This table covers 11 films that contain lithium. For each it gives electron affinity, surface energy, minimum direct gap and ionisation energy, as calculated with PBE using Quantum ESPRESSO 7.5.

\begin{tabular}{lrrrrrr}
\hline
crystal & crystal structure & film & electron affinity (eV) & surface energy (J/m²) & minimum direct gap (eV) & ionisation energy (eV) \\
\hline
LiCl(11-20) & wurtzite & 5.9 Å & 1.66 & 0.2 & 5.8 & 7.43 \\
LiTaO3(11-20) & R-3 & 5.3 Å & 3.00 & 0.5 & 4.1 & 7.00 \\
Li2TaNbO6(11-20) & R-3 & 7.8 Å & 4.16 & 1.1 & 2.8 & 6.92 \\
Li4BrCl3(11-20) & R-3m & 9.3 Å & 1.78 & 0.3 & 4.6 & 6.36 \\
LiScS2(11-20) & R-3m & 3.7 Å & 3.37 & 0.6 & 2.9 & 6.26 \\
Li3Al2GaO6(10-10) & P31m & 9.3 Å & 3.83 & 1.0 & 2.1 & 5.89 \\
LiI(110) & rock salt & 6.4 Å & 2.34 & 0.2 & 3.2 & 5.54 \\
LiInO2(001) & I4\_1/amd & 7.1 Å & 4.40 & 0.8 & 1.4 & 5.30 \\
LiBC5(010) & Amm2 & 11.5 Å & 4.94 & 3.2 & 1.1 & 5.22 \\
Li2O(110) & antifluorite & 4.9 Å & 1.75 & 1.0 & 3.1 & 4.72 \\
Li2MgGe2Sn(11-20) & R3m & 4.5 Å & 3.53 & 0.5 & 0.4 & 3.91 \\
\hline
\end{tabular}

Where the surface energy is higher, the electron affinity is mostly larger as well. Li2O(110) and Li2MgGe2Sn(11-20) go against this. The surface energy of Li2O(110) is higher, 1.0 J/m² against 0.5 J/m². Yet its electron affinity is smaller, 1.75 eV against 3.53 eV.